## Point defects in crystals that contain tellurium: maximum shift of a host atom, outward shift of the neighbours and defect formation energy

Calculations with PET-MAD-S 1.6 in UPET 0.3.1 provide the maximum shift of a host atom, outward shift of the neighbours and defect formation energy of 12 point defects in crystals that contain tellurium, which are given in the table below.

```
crystal	crystal structure	defect	max. shift of a host atom (Å)	mean outward shift of neighbours (Å)	defect formation energy (eV)
Cs3TeF	Pm-3m	Te vacancy, cell of 34 atoms	0.3	0.22	4.218
ZnCdTeSe	P3m1	Cd vacancy, cell of 35 atoms	0.2	-0.22	2.896
Al7Te10	R32	Te vacancy (site 1 of 5), cell of 33 atoms	0.6	-0.36	2.889
Ge2SnTe3	Cm	Te vacancy (site 3 of 3), cell of 23 atoms	0.6	-0.21	2.084
SiTe2	–	Si vacancy, sheet, cell of 35 atoms	0.1	-0.03	2.063
SnTe	rock salt	Te-on-Sn antisite, cell of 32 atoms	0.1	0.06	1.758
Pb3TeSeS	P3m1	Pb vacancy (next to 3 S and 3 Se), cell of 23 atoms	0.2	0.15	1.731
Zr2GaBiTe2	P-4m2	Ga-on-Te antisite, cell of 24 atoms	0.1	-0.01	1.547
Hg3Te2Br2	I2_13	Br vacancy, cell of 27 atoms	0.4	0.37	1.432
Hg2TeSe	R3m	Te vacancy, cell of 27 atoms	0.9	-0.46	1.417
GaInTe2	R-3m	Ga-on-Te antisite, cell of 28 atoms	0.2	-0.22	0.835
ZnHg2Te3	C2	Hg-on-Zn antisite, −2% biaxial strain in the (100) plane, cell of 24 atoms	0.2	0.13	0.609
```

The highest defect formation energy is found for the Te vacancy in Cs3TeF and the lowest for the Hg-on-Zn antisite in ZnHg2Te3. Sorting the crystals by defect formation energy gives no recognizable order in the maximum shift of a host atom. The Br vacancy in Hg3Te2Br2 and the Te vacancy in Hg2TeSe have nearly the same defect formation energy (1.432 eV and 1.417 eV) but clearly different maximum shifts of a host atom: 0.4 Å and 0.9 Å. Averaged over the 3 crystals that contain mercury, the defect formation energy is 1.153 eV. For the remaining crystals the mean is 2.225 eV. The defects are neutral, and their energies refer to atoms exchanged with the pure elements.